## Computed maximum atomic spin moment and density of states near the Fermi level of point defects in crystals that contain cobalt

The table lists the maximum atomic spin moment and density of states near the Fermi level of 7 point defects in crystals that contain cobalt. All values were calculated with PBEsol in VASP.

| crystal | crystal structure | defect | max. spin moment of an atom (μB) | DOS within 0.4 eV of the Fermi level (states/eV per atom) |
|---|---|---|---|---|
| TaCo6W | P-6m2 | 8.33% Pt | 0.33 | 0.844 |
| Al5Co2NiCu2 | P4mm | 10% Si | 0.42 | 0.372 |
| Al2Co | CdI2 type | 12.5% Ga | 0.52 | 0.643 |
| CaCo2As2 | I4/mmm | 10% Cu | 0.61 | 0.664 |
| LiCo2 | P6_3/mmc | 4.17% Ni | 1.60 | 1.027 |
| Co5Ni4 | I4/mmm | Co vacancy (next to 6 Co and 6 Ni), cell of 26 atoms | 1.73 | 1.157 |
| FeCo | CsCl type | W-doped, cell of 32 atoms | 2.69 | 0.986 |

- In most pairs of crystals, the one with the higher density of states near the Fermi level also had the larger maximum atomic spin moment.
- An example that did not follow was TaCo6W with 8.33% Pt against Al2Co with 12.5% Ga. The density of states near the Fermi level was 0.844 states/eV per atom for TaCo6W with 8.33% Pt and 0.643 states/eV per atom for Al2Co with 12.5% Ga, yet the maximum atomic spin moment of TaCo6W with 8.33% Pt (0.33 μB) was smaller than that of Al2Co with 12.5% Ga (0.52 μB).
- At the two ends of the range of maximum atomic spin moment stood W-doped FeCo with 2.69 μB and TaCo6W with 8.33% Pt with 0.33 μB.